We calculated minimum optical phonon frequency, elastic constant C12 and longitudinal speed of sound for 7 crystals that contain cadmium with MACE-MPA-0+D3(BJ), using MACE, and put the results in the table below.

```
crystal	structure	min. optical phonon at Γ (cm⁻¹)	C12 (GPa)	longitudinal speed of sound (km/s)
Sc2CdO4	spinel	117.89	125	6.6
Zn2Ga2CdO6	R3m	37.25	132	5.6
Zn3CdO4	R3m	42.07	91	5.2
La2MnCdO6	R-3	82.24	127	5.0
AlCd2CuTe4	I-42m	37.89	40	3.5
CdCu2GeTe4	I-4	42.94	42	3.3
AlCd2AgTe4	I-42m	24.25	36	3.2
```

Roughly speaking, crystals with a higher longitudinal speed of sound tend to have a higher elastic constant C12 too. One exception is Sc2CdO4 against Zn2Ga2CdO6: Sc2CdO4 has the higher longitudinal speed of sound (6.6 km/s versus 5.6 km/s), but its elastic constant C12 is lower, 125 GPa versus 132 GPa.

Take the 3 crystals that contain tellurium: mean elastic constant C12 39 GPa. The others: mean elastic constant C12 119 GPa. The range of elastic constant C12 runs from 36 GPa for AlCd2AgTe4 up to 132 GPa for Zn2Ga2CdO6.